Progress table: formation energy and minimum direct gap of crystals that contain cadmium

The table below lists the formation energy and minimum direct gap I have calculated so far for 13 crystals that contain cadmium, using r2SCAN in GPAW 26.7.0. Mean atomic masses follow from the formulas alone. They are not output of the calculations.

```
crystal	structure	formation energy (eV/atom)	mean atomic mass (u)	minimum direct gap (eV)
Zn2CdHg3Te6	P3m1	-0.368	134.21	0.3
CdSnTe2	R3m	-0.252	121.58	1.3
Cs4CdPb3Br12	Im-3m	-1.595	111.22	2.8
Cd3Pb3SeS5	P3m1	-0.625	99.84	1.1
Cd4TeSeS2	Cm	-0.711	90.04	0.9
Cd4TeSeS2	Amm2	-0.707	90.04	0.7
Cd2SeS	P4/nmm	-0.686	83.96	1.1
ZnCd3S4	P3m1	-0.841	66.36	1.6
CdCu2SnS4	I-42m	-0.548	60.81	0.3
Mg3Zn2Cd3S8	Pm	-1.172	49.84	2.4
CaZn2CdO4	P3m1	-1.781	43.41	1.2
MgZnCdO3	P2_1/m	-1.852	41.68	1.8
MgZn2CdO4	Amm2	-1.766	41.43	1.1
```

I find the highest formation energy for CdSnTe2, at -0.252 eV/atom, and the lowest formation energy for MgZnCdO3, at -1.852 eV/atom. I see a general tendency for a higher formation energy to go with a higher mean atomic mass. I note an exception in CdCu2SnS4 compared with Cs4CdPb3Br12: its formation energy is higher (-0.548 eV/atom versus -1.595 eV/atom), while its mean atomic mass is lower (60.81 u versus 111.22 u).